# Computed ionisation energy, band gap and electron affinity of films that contain chlorine

Each of the 9 films that contain chlorine in the table has been treated with LDA in CP2K, and the ionisation energy, band gap and electron affinity given there are the results of these calculations. For the structures themselves, a prior relaxation with PBEsol was used.

```
crystal            crystal structure                    film  ionisation energy (eV)  band gap (eV)  electron affinity (eV)
Rb2TiCl6(111)                  Fm-3m                  22.8 Å                    6.79           2.04                   4.753
CsHClF(010)                     Ima2                  10.3 Å                    6.71           4.67                   2.045
Al2Ga2P2NCl3(100)                  –  10 Å, N at the surface                    6.64           2.01                   4.630
K3Na2Cl5(010)                   Immm                  12.1 Å                    6.52           4.77                   1.745
KTlCl2(10-10)                  P-3m1                  15.0 Å                    6.33           3.44                   2.888
RbCl(001)                  rock salt                  19.6 Å                    6.22           4.52                   1.702
Ag5Br2Cl3(100)                  Immm                   7.8 Å                    5.89           0.79                   5.107
Al2Ga2P3Cl3(100)                   –  10 Å, P at the surface                    5.68           1.20                   4.482
NaAgCl2(110)                  P4/mmm                   8.3 Å                    5.28           1.13                   4.157
```

Of the crystals listed, Ag5Br2Cl3(100) has the largest electron affinity, at 5.107 eV, and RbCl(001) the smallest, at 1.702 eV. A larger band gap generally goes along with a smaller electron affinity in this table. Counter to this trend, the band gap of Rb2TiCl6(111) (2.04 eV) is larger than that of NaAgCl2(110) (1.13 eV), and yet the electron affinity of Rb2TiCl6(111) (4.753 eV) is larger than that of NaAgCl2(110) (4.157 eV).